**Debye temperature and minimum optical phonon frequency in a set of crystals that contain aluminium**

I calculated the Debye temperature and minimum optical phonon frequency of 9 crystals that contain aluminium with PBE in VASP and list the results in the table below.

| crystal | elastic Debye temperature (K) | min. optical phonon at Γ (cm⁻¹) |
|---|---|---|
| AlGaBiP (Pmm2) | 262.27 | 58 |
| MnAlNiPd (P4mm) | 316.23 | 128 |
| Al3BAs4 (P-43m) | 424.51 | 104 |
| AlGa2SbAs2 (I-4m2) | 306.89 | 57 |
| AlB3SbP3 (Amm2) | 527.61 | 69 |
| Al3SbAs2 (P3m1) | 340.53 | 53 |
| HfAl2GeO6 (P4/mmm) | 644.54 | -236 |
| Al4GaP5 (I-4m2) | 511.08 | 87 |
| TiAl2Co2 (I4/mmm) | 492.87 | 158 |

In these data, knowing the minimum optical phonon frequency of a crystal says little about its Debye temperature. The Debye temperature ranges from 262.27 K for AlGaBiP to 644.54 K for HfAl2GeO6. Following common practice, I give imaginary phonon frequencies in the table as negative values, and each of them marks the structure as unstable in this form. I stress that calculations of this kind cannot tell whether every crystal here can be synthesised. Some are known only on paper.